**Crystals that contain scandium: formation energy, density and band gap**

For 7 crystals that contain scandium, formation energy, density and band gap were calculated with r2SCAN+rVV10 using the unnamed code. The results are tabulated below.

| crystal | formation energy (eV/atom) | density (g/cm³) | band gap (eV) |
|---|---|---|---|
| YSc3O6 (R3) | -3.89 | 4.35 | 4.903 |
| Sc2O3 (R3m) | -3.78 | 3.77 | 3.445 |
| Sc2TeSe2 (R3m) | -1.74 | 4.84 | 0.664 |
| Sc4InBN6 (P3m1) | -1.26 | 4.05 | 1.115 |
| Sc4InBAs6 (P3m1) | -0.61 | 4.30 | 0.216 |
| Sc2AlC2 (I4/mmm) | -0.59 | 3.42 | 0.000 |
| MgSc (CsCl type) | -0.05 | 2.49 | 0.000 |

The highest formation energy is found for MgSc and the lowest formation energy for YSc3O6, at -0.05 eV/atom and -3.89 eV/atom. In most cases, the band gap decreases as the formation energy increases. One exception is Sc4InBN6 compared with Sc2TeSe2: its formation energy is higher (-1.26 eV/atom against -1.74 eV/atom), but its band gap is larger (1.115 eV against 0.664 eV).